This table holds calculated band gaps for 10 crystals that contain tin. The calculations were done in GPAW 26.7.0 at the SCAN level. All structures come from a preceding relaxation carried out with HSE06. The mean atomic mass is given by the formula of each crystal and was not computed.

| crystal | structure | mean atomic mass (u) | band gap (eV) |
|---|---|---|---|
| Li2SnTe3 | Cm | 86 | 0.28 |
| Na2ZnSnSe3S | Cm | 62 | 0.75 |
| SnSe2 | Fd-3m | 92 | 0.67 |
| SnSiO4 | P6_3 | 35 | 3.84 |
| SnO2 | P6_322 | 50 | 2.78 |
| SnS2 | Fd-3m | 61 | 1.56 |
| Sn2SeS3 | R-3m | 69 | 1.08 |
| ZnIn2SnP4 | Amm2 | 67 | 0.15 |
| BaSnO3 | cubic perovskite | 61 | 1.59 |
| Sn4Se5S3 | Cm | 80 | 0.71 |

In most cases, the crystals with a larger band gap are those with a lower mean atomic mass. Compare SnSe2 with ZnIn2SnP4. The band gap of SnSe2 is larger (0.67 eV against 0.15 eV), while its mean atomic mass is higher (92 u against 67 u), contrary to the tendency. No crystal in the table exceeds the band gap of SnSiO4, which is 3.84 eV, and none falls below that of ZnIn2SnP4, which is 0.15 eV.